C-axis Drude plasma energy, Young's modulus and c-axis product of resistivity and mean free path for crystals that contain molybdenum

This page gathers c-axis Drude plasma energy, Young's modulus and c-axis product of resistivity and mean free path for 7 crystals that contain molybdenum. None of these numbers are measured. They come from r2SCAN calculations run in the unnamed plane-wave code.

```
crystal   structure  c-axis Drude plasma energy (eV)  Young's modulus (GPa)  c-axis product of resistivity and mean free path (×10⁻¹⁶ Ω m²)
MoSiGe       P4/nmm                              2.4                  392.8                                                          53.269
Zr2MoC2N       P3m1                              2.3                  408.2                                                          33.424
TaNbMoP3       P3m1                              3.2                  329.2                                                          24.185
TiMoN           R3m                              4.4                  171.9                                                          10.709
NbMoSi         P3m1                              5.8                  133.7                                                           9.087
Nb2Mo3         R-3m                              6.5                  235.6                                                           8.983
TiMo2     CdI2 type                              6.1                  189.3                                                           7.330
```

- On the whole, a larger c-axis product of resistivity and mean free path goes with a higher Young's modulus in this table. Expect some exceptions.
- An example that breaks the pattern: TiMoN (c-axis product of resistivity and mean free path 10.709 ×10⁻¹⁶ Ω m², Young's modulus 171.9 GPa) and Nb2Mo3 (c-axis product of resistivity and mean free path 8.983 ×10⁻¹⁶ Ω m², Young's modulus 235.6 GPa). Although the c-axis product of resistivity and mean free path of TiMoN is larger, its Young's modulus is lower.
- The highest Young's modulus in the table belongs to Zr2MoC2N (408.2 GPa). The lowest Young's modulus belongs to NbMoSi (133.7 GPa).